### Overview of ionisation energy, electron affinity and minimum direct gap for films that contain lanthanum

Below are 8 films that contain lanthanum with their ionisation energy, electron affinity and minimum direct gap, as calculated in CP2K with LDA. Before these calculations, all structures were relaxed with r2SCAN.

| crystal | crystal structure | film | ionisation energy (eV) | electron affinity (eV) | minimum direct gap (eV) |
|---|---|---|---|---|---|
| LaSeF(11-20) | P6_3/mmc | 8.4 Å | 5.23 | 3.2 | 2.019 |
| La2SO2(10-11) | P-3m1 | 6.2 Å | 5.00 | 2.0 | 3.118 |
| La2ZnNiO6(11-20) | R-3 | 11.0 Å | 6.37 | 5.9 | 0.491 |
| LaSO(110) | Cmce | 10.7 Å | 3.72 | 2.0 | 1.853 |
| La2SbTe3(100) | P4/nmm | 8.8 Å | 4.84 | 4.6 | 0.197 |
| LaCO(010) | C2/m | 7.9 Å | 4.78 | 2.0 | 2.978 |
| LaCuSO(100) | P4/nmm | 3.9 Å | 4.49 | 3.2 | 1.288 |
| LaVO4(110) | I4_1/amd | 10.5 Å | 7.36 | 4.6 | 2.763 |

On the whole, the minimum direct gap and the electron affinity move in opposite directions: a larger minimum direct gap tends to come with a smaller electron affinity. LaVO4(110) and LaSO(110) go the other way. Although the minimum direct gap of LaVO4(110) (2.763 eV) is larger than that of LaSO(110) (1.853 eV), the electron affinity of LaVO4(110) (4.6 eV) is larger than that of LaSO(110) (2.0 eV).